Listed here are the volume per atom and density of 8 crystals with the bcc structure, as obtained from AM05 calculations run in VASP.

| crystal | volume per atom (Å³) | density (g/cm³) |
|---|---|---|
| Mg | 22.47 | 1.80 |
| Sn | 25.89 | 7.61 |
| K | 74.05 | 0.88 |
| Mo | 15.27 | 10.43 |
| Ca | 41.35 | 1.61 |
| Zr | 21.80 | 6.95 |
| W | 15.65 | 19.51 |
| Lu | 28.38 | 10.24 |

As a rule, the volume per atom is smaller where the density is higher, though the rule is not strict. One exception is Lu. Its density is higher than that of Mg (10.24 g/cm³ against 1.80 g/cm³), and still its volume per atom, at 28.38 Å³, is larger than that of Mg, at 22.47 Å³. Lu has the larger volume per atom and still the higher density. The heavier atoms explain this fully: 175 u on average for Lu, against 24 u for Mg. With density given by mean atomic mass over volume per atom, the mass difference wins. The largest volume per atom in the table belongs to K, at 74.05 Å³. The smallest belongs to Mo, at 15.27 Å³.